**Calculated shear modulus and elastic constant C13 of crystals of four elements**

Each of the 12 crystals of four elements below is given with its shear modulus and elastic constant C13. These were calculated with SevenNet-0 in SevenNet.

```
crystal,structure,shear modulus (GPa),C13 (GPa)
RbNaBeF4,P6_3,9.99,14
Ca2MnFeSi2,P-4m2,24.78,26
CaAl2SnO6,R-3,59.05,44
CaNi4Si2Pb,P-6m2,28.39,46
Ti2MnSnO6,R3,40.65,78
GaAuSn2O6,R3,28.29,87
CaNb2PbO6,P4/mmm,53.39,93
Co2Cu4PdPt,P4mm,45.32,131
YScAlN3,P3m1,86.92,142
ZrVCN,R3m,60.57,181
TiTaVN3,P-6,67.90,191
CrW2MoN4,P-3m1,68.54,227
```

The shear modulus ranges from 9.99 GPa for RbNaBeF4 to 86.92 GPa for YScAlN3. In general, the higher the shear modulus, the higher the elastic constant C13. Not every pair fits. For CaAl2SnO6 the shear modulus is 59.05 GPa, for GaAuSn2O6 it is 28.29 GPa, so CaAl2SnO6 has the higher shear modulus. Its elastic constant C13, 44 GPa, is still lower than that of GaAuSn2O6, 87 GPa. The table can be split by whether the crystals contain nitrogen. The 4 that do have a mean shear modulus of 70.98 GPa. The others have a mean of 36.23 GPa.